**Table of density of states near the Fermi level and change in volume per atom for point defects in crystals that contain nitrogen**

Calculations with r2SCAN in VASP give the density of states near the Fermi level and change in volume per atom of the 10 point defects in crystals that contain nitrogen shown in the table.

| crystal | crystal structure | defect | DOS within 0.4 eV of the Fermi level (states/eV per atom) | change in volume (%) |
|---|---|---|---|---|
| W4MoN5 | Amm2 | 25% Zr | 0.41 | 3.28 |
| Ti2NbVN4 | Pmmm | 12.5% H | 0.54 | -1.25 |
| Zr2Hf2CN3 | R-3m | Sn-doped, cell of 32 atoms | 0.27 | 1.82 |
| HfTi2N3 | I4/mmm | B-doped, cell of 30 atoms | 0.38 | 1.27 |
| Na3N | P6/mmm | 12.5% O | 0.08 | -0.47 |
| NbVN2 | P-6m2 | 11.1% Ta | 0.18 | 0.02 |
| HfTiVN3 | P3m1 | 16.7% O | 0.50 | 1.06 |
| TaNbCN | P-6 | 16.7% P | 0.30 | 3.58 |
| Hf4Ti3N7 | R-3m | 14.3% O | 0.38 | 0.25 |
| Zr3HfTiN5 | R3m | 20% C | 0.31 | 1.66 |

No clear trend connects the density of states near the Fermi level with the change in volume per atom for these crystals.